Computed maximum atomic spin moments for crystals of three elements

The table lists the calculated maximum atomic spin moments of 12 crystals of three elements, obtained with LDA in VASP 6.6.1. Before the calculations, each structure was relaxed with PBE. Mean atomic masses are obtained from the formulas alone and are not results of the calculations.

```
crystal,max. spin moment of an atom (μB),mean atomic mass (u)
CaMnSi (P4/nmm),1.85,41.0
SrRuO3 (Imma),0.99,47.3
TiTaO4 (Cmmm),0.00,48.8
Fe3Ni3Si2 (Pmmm),2.01,50.0
FeCoNi2 (P4/mmm),2.66,58.0
CaCo2As2 (I4/mmm),0.61,61.6
Mn2CoPd (P4/mmm),3.42,68.8
Fe2CoPd (Amm2),2.78,69.3
Fe6PtGe (P4/mmm),2.44,75.3
FeCoPd2 (P4/mmm),2.95,81.9
ScMn6Sn6 (P6/mmm),2.18,83.6
FeCoPt2 (P4/mmm),2.93,126.2
```

Among these crystals, Mn2CoPd has the largest maximum atomic spin moment, at 3.42 μB, and TiTaO4 the smallest maximum atomic spin moment, at 0.00 μB. As a tendency, a higher mean atomic mass is found together with a larger maximum atomic spin moment.

Against this tendency, Mn2CoPd has a larger maximum atomic spin moment than ScMn6Sn6 (3.42 μB and 2.18 μB) and still a lower mean atomic mass (68.8 u and 83.6 u). Likewise, CaMnSi has a larger maximum atomic spin moment than TiTaO4 (1.85 μB vs. 0.00 μB) but a lower mean atomic mass (41.0 u vs. 48.8 u). The 3 crystals that contain palladium have a mean maximum atomic spin moment of 3.05 μB, the others one of 1.74 μB. With almost equal maximum atomic spin moment (2.95 μB vs. 2.93 μB), FeCoPd2 and FeCoPt2 still differ clearly in mean atomic mass (81.9 u vs. 126.2 u). The maximum atomic spin moment does not follow one direction along FeCoNi2 2.66 μB, FeCoPd2 2.95 μB, FeCoPt2 2.93 μB, in which one element moves down its group.